In the table below are the surface energy and mean nearest-neighbour distance of 9 films with (001) faces that contain gold. These values were not taken from elsewhere but calculated by us with EAM in LAMMPS 22 Jul 2025.

| crystal | crystal structure | film | surface energy (J/m²) | mean nearest-neighbour distance (Å) |
|---|---|---|---|---|
| CuAu2(001) | C2/c | 9.1 Å | 1.28 | 2.6394 |
| Ag3Au(001) | C2/m | 4.9 Å | 1.14 | 2.7464 |
| AgAu4(001) | Immm | 22.1 Å | 1.22 | 2.8074 |
| NiAu(001) | C2/m | 17.1 Å | 1.33 | 2.5854 |
| Cu5Au(001) | P2/m | 19.3 Å | 1.31 | 2.5518 |
| Au4Pd(001) | C2/m | 12.0 Å | 1.14 | 2.7606 |
| Au2Pd(001) | I4/mmm | 5.9 Å | 1.10 | 2.7549 |
| Au(001) | I4/mmm | 8.6 Å | 1.61 | 2.7107 |
| AgAu6(001) | C2/m | 6.4 Å | 1.29 | 2.7185 |

The largest mean nearest-neighbour distance in the table belongs to AgAu4(001) (2.8074 Å), and the smallest to Cu5Au(001) (2.5518 Å). There is a general tendency for the mean nearest-neighbour distance to be smaller where the surface energy is higher, even if not every crystal follows it. This tendency does not hold everywhere. AgAu4(001) has a higher surface energy than Au2Pd(001) (1.22 J/m² against 1.10 J/m²), yet its mean nearest-neighbour distance of 2.8074 Å is larger than the 2.7549 Å of Au2Pd(001). Another pair that departs from the tendency is Au(001) and Cu5Au(001). Although the surface energy of Au(001) is higher, at 1.61 J/m² compared with 1.31 J/m², its mean nearest-neighbour distance is larger, with 2.7107 Å against 2.5518 Å for Cu5Au(001).